Table of net spin moments per atom for crystals of space group R-3m that contain oxygen

I calculated the net spin moments per atom of 10 crystals of space group R-3m that contain oxygen with r2SCAN, using VASP, and the values are collected in the table below. The crystal structures I started from were relaxed with PBE+U. The mean atomic mass is not something I calculated. It follows directly from the formula.

| crystal | mean atomic mass (u) | net moment per atom (μB) |
|---|---|---|
| Li4ScCo3O8 | 23.6 | 0.000 |
| Li2Mn3SeO8 | 27.5 | 0.895 |
| MgNi4Cu3O8 | 36.1 | 0.312 |
| Cr3In4FeO8 | 49.9 | 0.250 |
| Na2V3ZnO8 | 28.0 | 0.214 |
| CrNi3Ag3O8 | 45.3 | 0.333 |
| MnNi3Ag4O8 | 49.4 | 0.437 |
| Ba3Mn10O17 | 41.1 | 1.400 |
| MnWPb2O6 | 74.9 | 0.000 |
| Fe3Cu2SbO8 | 38.9 | 0.000 |

In this table, mean atomic mass does not follow net spin moment per atom in any consistent direction. Among the 4 crystals that contain manganese, the mean net spin moment per atom is 0.683 μB, compared with 0.185 μB for the remaining ones.